Below are calculated longitudinal speed of sound, formation energy, Debye temperature and elastic constant C12 for 8 crystals of space group F-43m. The calculations used r2SCAN and ran in the unnamed code.

```json
[
  {"crystal": "TiSiO4", "longitudinal speed of sound (km/s)": 9.152, "formation energy (eV/atom)": -3.092, "elastic Debye temperature (K)": 471, "C12 (GPa)": 109},
  {"crystal": "TiMnRhGe", "longitudinal speed of sound (km/s)": 6.552, "formation energy (eV/atom)": -0.545, "elastic Debye temperature (K)": 512, "C12 (GPa)": 145},
  {"crystal": "TiTaAlW", "longitudinal speed of sound (km/s)": 4.910, "formation energy (eV/atom)": -0.160, "elastic Debye temperature (K)": 311, "C12 (GPa)": 166},
  {"crystal": "SiGeO4", "longitudinal speed of sound (km/s)": 9.024, "formation energy (eV/atom)": -2.304, "elastic Debye temperature (K)": 535, "C12 (GPa)": 125},
  {"crystal": "CsLiCrO4", "longitudinal speed of sound (km/s)": 4.295, "formation energy (eV/atom)": -2.173, "elastic Debye temperature (K)": 268, "C12 (GPa)": 33},
  {"crystal": "Mg4SiSnO8", "longitudinal speed of sound (km/s)": 8.143, "formation energy (eV/atom)": -2.717, "elastic Debye temperature (K)": 687, "C12 (GPa)": 121},
  {"crystal": "MnCoRhGe", "longitudinal speed of sound (km/s)": 5.690, "formation energy (eV/atom)": -0.433, "elastic Debye temperature (K)": 418, "C12 (GPa)": 162},
  {"crystal": "CsLiMoO4", "longitudinal speed of sound (km/s)": 4.055, "formation energy (eV/atom)": -2.325, "elastic Debye temperature (K)": 244, "C12 (GPa)": 31}
]
```

The formation energy ranges from -3.092 eV/atom for TiSiO4 up to -0.160 eV/atom for TiTaAlW. Crystals with a higher formation energy mostly have a higher elastic constant C12 as well. The rule is not strict, though. The tendency does not hold for CsLiCrO4 and Mg4SiSnO8. With -2.173 eV/atom against -2.717 eV/atom, CsLiCrO4 has the higher formation energy, but with 33 GPa against 121 GPa, its elastic constant C12 is lower. 5 crystals in the table contain oxygen. Their mean formation energy is -2.522 eV/atom. For the rest, it is -0.379 eV/atom.